## Point defects in crystals that contain boron compared by distance to the site's neighbours and substitution energy

We calculated the distance to the site's neighbours and substitution energy of 10 point defects in crystals that contain boron with PBE. The calculations used GPAW. The table gives the results.

<table>
<tr><th>crystal</th><th>crystal structure</th><th>defect</th><th>mean distance to neighbours (Å)</th><th>substitution energy (eV)</th></tr>
<tr><td>VB2</td><td>P6/mmm</td><td>Fe-doped, cell of 24 atoms</td><td>2.298</td><td>2.260</td></tr>
<tr><td>Al2B3P5</td><td>R3m</td><td>Ti-doped, cell of 30 atoms</td><td>2.330</td><td>0.239</td></tr>
<tr><td>BP</td><td>wurtzite</td><td>Si-doped, cell of 36 atoms</td><td>2.023</td><td>1.621</td></tr>
<tr><td>B6As</td><td>R-3m</td><td>Si-doped, cell of 28 atoms</td><td>2.052</td><td>2.220</td></tr>
<tr><td>In2BAs2P</td><td>I-4m2</td><td>Ge-doped, cell of 30 atoms</td><td>2.680</td><td>−1.603</td></tr>
<tr><td>CeB6</td><td>Pm-3m</td><td>La-doped, cell of 28 atoms</td><td>3.034</td><td>−0.245</td></tr>
<tr><td>Be2B</td><td>antifluorite</td><td>Al-doped, cell of 48 atoms</td><td>2.081</td><td>−0.042</td></tr>
<tr><td>CaB6</td><td>Pm-3m</td><td>Sr-doped, cell of 56 atoms</td><td>3.062</td><td>−0.271</td></tr>
<tr><td>ScNbB4</td><td>Pmmm</td><td>S-doped, cell of 24 atoms</td><td>1.983</td><td>3.740</td></tr>
<tr><td>CuBS2</td><td>I-42d</td><td>Cl-doped, cell of 32 atoms</td><td>2.172</td><td>1.436</td></tr>
</table>

Crystals with a larger distance to the site's neighbours tend to have a lower substitution energy. Fe-doped VB2 and Si-doped BP go against this trend. The distance to the site's neighbours of Fe-doped VB2 is larger (2.298 Å against 2.023 Å). Yet its substitution energy is higher: 2.260 eV against 1.621 eV. Si-doped B6As and Al-doped Be2B nearly match in distance to the site's neighbours: 2.052 Å against 2.081 Å. In substitution energy they do not: 2.220 eV against −0.042 eV. The distance to the site's neighbours ranges from 1.983 Å for S-doped ScNbB4 to 3.062 Å for Sr-doped CaB6.

The energies are for neutral defects. Atoms are taken from or given to the pure elements.